### Computed density, formation energy and volume per atom of crystals of four elements

We report the density, formation energy and volume per atom of 8 crystals of four elements. Each value was calculated with r2SCAN, as implemented in VASP.

```
crystal,density (g/cm³),formation energy (eV/atom),volume per atom (Å³)
AlGaIn2Sb4 (Pm),5.3,-0.22,32.1
MgGeSbAs (P1),4.3,-0.17,28.1
AlGa3As2P2 (Cm),4.3,-0.52,21.5
TiWSiGe (Pmm2),9.1,-0.17,15.1
Ta6AlGeC4 (P-6m2),12.9,-0.62,13.2
Hf2Ni8As3P (Amm2),10.1,-0.59,12.7
CsLaTi2O6 (P4/mmm),6.1,-3.25,12.6
Zr2Nb3C2N3 (R3m),7.6,-1.30,11.5
```

Of the crystals in the table, AlGaIn2Sb4 has the largest volume per atom (32.1 Å³) and Zr2Nb3C2N3 the smallest volume per atom (11.5 Å³). Crystals with a larger volume per atom tend to have a higher formation energy as well. Compared with TiWSiGe, AlGaIn2Sb4 has a larger volume per atom (32.1 Å³ against 15.1 Å³) but a lower formation energy (-0.22 eV/atom against -0.17 eV/atom), contrary to the trend. The volume per atom of Hf2Ni8As3P (12.7 Å³) is close to that of CsLaTi2O6 (12.6 Å³), whereas their formation energy differs clearly, -0.59 eV/atom compared with -3.25 eV/atom.